# Electron affinity, band gap and ionisation energy, films with (11-20) faces

Calculated electron affinity, band gap and ionisation energy of 19 films with (11-20) faces. Method revPBE, program GPAW 26.7.0. The structures used had been relaxed with PBE.

| crystal | crystal structure | film | electron affinity (eV) | band gap (eV) | ionisation energy (eV) |
|---|---|---|---|---|---|
| BN(11-20) | wurtzite | 6.4 Å | 2.7 | 3.7 | 6.345 |
| YAlO3(11-20) | – | 11 Å, O at the surface | 2.2 | 4.1 | 6.318 |
| ZnS(11-20) | wurtzite | 7.7 Å | 3.4 | 2.7 | 6.148 |
| CdS(11-20) | wurtzite | 4.2 Å | 3.5 | 2.6 | 6.092 |
| ZnCdSeS(11-20) | P3m1 | 4.1 Å | 3.5 | 2.6 | 6.039 |
| Mg2Zn8Se5S5(11-20) | – | 8 Å, Se at the surface | 3.4 | 2.6 | 5.942 |
| ZnCdHgS3(11-20) | P3m1 | 8.2 Å | 4.3 | 1.5 | 5.825 |
| KNaCl2(11-20) | R-3m | 10.6 Å | 1.5 | 4.3 | 5.758 |
| Zn3CdSe2S2(11-20) | P3m1 | 10.0 Å | 3.9 | 1.8 | 5.672 |
| Ag2BrCl(11-20) | R-3m | 8.1 Å | 4.4 | 1.2 | 5.663 |
| AlGaInP3(11-20) | P3m1 | 8.0 Å | 3.9 | 1.5 | 5.419 |
| GaInP2(11-20) | P3m1 | 8.1 Å | 3.6 | 1.8 | 5.377 |
| BeTe(11-20) | wurtzite | 14.0 Å | 1.9 | 3.4 | 5.310 |
| Cd2SeS(11-20) | R-3m | 7.9 Å | 4.8 | 0.3 | 5.091 |
| AlInSbP(11-20) | R3m | 8.5 Å | 3.9 | 1.0 | 4.841 |
| GaInSbAs(11-20) | P3m1 | 8.7 Å | 3.8 | 1.0 | 4.824 |
| MgSnBi2(11-20) | R3m | 4.8 Å | 3.8 | 0.7 | 4.438 |
| TiSiC2(11-20) | P3m1 | 8.0 Å | 3.5 | 0.8 | 4.266 |
| Cs2O(11-20) | R-3m | 10.7 Å | 1.3 | 0.6 | 1.949 |

Mostly, a crystal with a higher ionisation energy also has a larger band gap. For ZnCdHgS3(11-20) the ionisation energy is higher than for BeTe(11-20) (5.825 eV, 5.310 eV), but the band gap is smaller (1.5 eV, 3.4 eV).

A further exception: although the ionisation energy of ZnS(11-20) (6.148 eV) is higher than that of KNaCl2(11-20) (5.758 eV), the band gap of ZnS(11-20) (2.7 eV) is smaller than that of KNaCl2(11-20) (4.3 eV). For KNaCl2(11-20) and Zn3CdSe2S2(11-20), ionisation energy is nearly equal at 5.758 eV and 5.672 eV, yet band gap is 4.3 eV and 1.8 eV. BN(11-20) has the highest ionisation energy (6.345 eV), and Cs2O(11-20) has the lowest ionisation energy (1.949 eV).